Calculations with PBEsol in the unnamed code gave density, band gap and mean nearest-neighbour distance for 10 crystals that contain zinc. The table collects the results.

| crystal | density (g/cm³) | band gap (eV) | mean nearest-neighbour distance (Å) |
|---|---|---|---|
| Li2ZnO4 (I4_1/amd) | 3.5 | 0.000 | 1.88 |
| Mg3MnZn2O6 (P3m1) | 4.1 | 0.000 | 1.98 |
| ZnSnF6 (R-3) | 4.5 | 3.753 | 1.99 |
| ZnCd3SeS3 (Ima2) | 5.0 | 0.899 | 2.42 |
| ZnAgF3 (cubic perovskite) | 6.0 | 1.300 | 2.16 |
| MgZnIn3Cd3 (P1) | 7.4 | 0.000 | 3.03 |
| LaZnAuSb2 (P3m1) | 8.0 | 0.000 | 2.76 |
| Ac2ZnGe (Heusler) | 8.7 | 0.000 | 3.32 |
| ZnNiCu2 (P4/mmm) | 9.1 | 0.000 | 2.50 |
| LiZnPt6 (P4/mmm) | 18.0 | 0.000 | 2.72 |

The density ranges from 3.5 g/cm³ for Li2ZnO4 to 18.0 g/cm³ for LiZnPt6. The table shows a tendency. As the mean nearest-neighbour distance grows, the density mostly grows as well. Compare MgZnIn3Cd3 with ZnNiCu2. The mean nearest-neighbour distance of MgZnIn3Cd3 is larger: 3.03 Å against 2.50 Å. The density of MgZnIn3Cd3 is lower: 7.4 g/cm³ against 9.1 g/cm³. Compare LaZnAuSb2 and LiZnPt6. Their mean nearest-neighbour distance is almost equal: 2.76 Å and 2.72 Å. Their density is not: 8.0 g/cm³ and 18.0 g/cm³.